Maximum zone-centre phonon frequency without LO shift and minimum optical phonon frequency of crystals of two elements

The table below lists the maximum zone-centre phonon frequency without LO shift and minimum optical phonon frequency of 19 crystals of two elements, all calculated with PET-OMat-S in UPET.

| crystal | structure | max. phonon at Γ, no LO shift (cm⁻¹) | min. optical phonon at Γ (cm⁻¹) |
|---|---|---|---|
| Hf2Cu | I4/mmm | 157.7 | 121.4 |
| BaMg4 | I4/mmm | 208.7 | 86.3 |
| Nb3Pt | Pm-3n | 293.1 | 104.4 |
| Al3Ag2 | P-3m1 | 270.8 | 58.8 |
| Zr2Ni | I4/mcm | 205.9 | 103.3 |
| Mn3S4 | Fd-3m | 334.2 | 101.2 |
| PdAs2 | Pa-3 | 251.7 | 93.0 |
| Si3Ge | C2/m | 493.4 | 92.5 |
| Ni5Te8 | C2/m | 200.9 | 57.4 |
| Ru3Si2 | P-6m2 | 420.4 | −133.8 |
| AlCo | WC type | 384.0 | 228.0 |
| Cu8Ru | I4/mmm | 221.8 | 132.2 |
| SrCo2 | cubic Laves | 174.2 | −62.7 |
| Si3As4 | P31c | 403.9 | 53.6 |
| BaAl4 | I4/mmm | 311.6 | 78.8 |
| AuCl | P6_3/mmc | 109.2 | 13.3 |
| CaS3 | Pmm2 | 317.6 | −57.7 |
| Fe7Si4 | P-6m2 | 423.0 | −90.2 |
| Ni6Pd | Immm | 270.4 | 85.5 |

For these crystals, the minimum optical phonon frequency and the maximum zone-centre phonon frequency without LO shift seem to vary independently of each other. Of the crystals in the table, AlCo has the highest minimum optical phonon frequency, at 228.0 cm⁻¹, and Ru3Si2 has the lowest minimum optical phonon frequency, at −133.8 cm⁻¹. In the table, a negative phonon frequency stands for an imaginary one. An imaginary frequency means that the structure is not stable in this form.